# Crystals that contain zirconium, with calculated band gap, mean nearest-neighbour distance and formation energy

Calculated data: band gap, mean nearest-neighbour distance and formation energy of 11 crystals that contain zirconium. Method: r2SCAN. Program: VASP.

```
crystal        structure  band gap (eV)  mean nearest-neighbour distance (Å)  formation energy (eV/atom)
ZrRu2           P6_3/mmc            0.0                                 2.69                       -0.41
ZrAg           CsCl type            0.0                                 2.97                        0.05
ZrPbPI               R3m            0.0                                 2.80                       -0.64
Zr2WN3             P-3m1            0.0                                 2.23                       -1.27
Zr2Hf3N5            C2/m            0.0                                 2.24                       -2.00
ZrPt2SnS8           C2/m            0.7                                 2.44                       -0.74
ZrHf2SnSe8         I-42m            0.8                                 2.62                       -1.05
ZrZn4SiGeSnN8         P1            2.2                                 1.89                       -0.63
ZrTiSn2O6            R3m            2.3                                 2.00                       -2.58
Sr3Zr2SnO9          Cmmm            4.4                                 2.21                       -3.24
ZrHfO4              Pban            4.8                                 2.05                       -3.83
```

Band gap and mean nearest-neighbour distance tend to move in opposite directions. Where the band gap is larger, the mean nearest-neighbour distance is mostly smaller. Compare ZrHf2SnSe8 with Zr2WN3. ZrHf2SnSe8 has the larger band gap (0.8 eV against 0.0 eV), but its mean nearest-neighbour distance is larger (2.62 Å against 2.23 Å).

A further case runs against the trend. Sr3Zr2SnO9 has a larger band gap than ZrZn4SiGeSnN8 (4.4 eV and 2.2 eV). Even so, the mean nearest-neighbour distance of Sr3Zr2SnO9 is larger than that of ZrZn4SiGeSnN8 (2.21 Å and 1.89 Å). Crystals that contain oxygen number 3. On average their band gap is 3.8 eV. For the remaining crystals it is 0.5 eV.